Listed here are effective hole mass and minimum optical phonon frequency for 11 crystals that contain strontium. The values were obtained from calculations with PBE in SIESTA. The mean atomic mass is not a calculated result. It follows directly from the chemical formula.

```
crystal,hole mass (mₑ),min. optical phonon at Γ (cm⁻¹),mean atomic mass (u)
Sr2NbAlO6 (P4/mmm),1.32,66.44,39.1
Sr4Sb2O (I4/mmm),0.26,-30.37,87.1
SrLaInO4 (I4mm),0.82,-85.73,57.9
SrMgF4 (R-3m),3.44,-115.22,31.3
Sr2Ca2Bi2O (Imm2),0.17,48.17,98.5
SrTiO3 (P4mm),1.20,-65.47,36.7
Sr2ZrHfO6 (I4/m),2.21,-72.77,54.1
Sr2Ca2Sb2O (Imm2),0.26,62.46,73.6
SrPbO2 (P4/mmm),0.13,-96.77,81.7
Sr2NbBiO6 (P4/mmm),0.21,-231.16,57.3
SrMgS2 (R-3m),0.47,140.42,44.0
```

SrMgS2 shows the highest minimum optical phonon frequency of the table and Sr2NbBiO6 the lowest. No consistent tendency links the minimum optical phonon frequency to the mean atomic mass among the listed crystals. The structure is not stable in this form wherever an imaginary phonon frequency is found. In the table, these frequencies are given as negative numbers.